### Calculated mean nearest-neighbour distance, surface energy and band gap of films that contain zinc

The table below lists mean nearest-neighbour distance, surface energy and band gap for 11 films that contain zinc. All values were calculated at the r2SCAN+D4 level with the unnamed code.

```
crystal            crystal structure    film  mean nearest-neighbour distance (Å)  surface energy (J/m²)  band gap (eV)
MgZnO2(110)                   P4/mmm  17.0 Å                                2.108                   1.11           2.00
ZnCdO2(110)                   P4/mmm   4.5 Å                                2.132                   0.80           0.42
ZnBe3TeSe2S(010)                  Cm   7.6 Å                                2.156                   0.70           2.43
Zn2Cd2SeS3(11-20)                R3m   8.0 Å                                2.372                   0.52           2.25
Mg2Zn3Te5(010)                   R3m   4.4 Å                                2.611                   0.34           3.16
SrZnO2(010)                     Pnma   8.3 Å                                2.022                   1.64           2.01
ZnHgO2(11-20)                   P3m1   5.1 Å                                1.903                   0.62           1.87
Mg3ZnO4(110)                  P4/mmm  10.6 Å                                2.092                   1.15           3.08
MgZn4O5(100)                    C2/m   8.7 Å                                1.974                   2.48           0.00
ZnHgSe2(100)                  Pna2_1  14.3 Å                                2.465                   0.35           1.06
ZnSb2(001)                      Pa-3   6.6 Å                                2.739                   0.35           0.00
```

The surface energy ranges from 0.34 J/m² for Mg2Zn3Te5(010) to 2.48 J/m² for MgZn4O5(100). There is a tendency for the mean nearest-neighbour distance to be smaller in crystals whose surface energy is higher, with some exceptions.

A counterexample is MgZnO2(110) against ZnHgO2(11-20): its surface energy is higher (1.11 J/m² against 0.62 J/m²), but its mean nearest-neighbour distance of 2.108 Å is larger than the 1.903 Å of ZnHgO2(11-20). Splitting the table by whether the crystals contain oxygen gives mean surface energies of 1.30 J/m² for those 6 crystals and 0.45 J/m² for the others.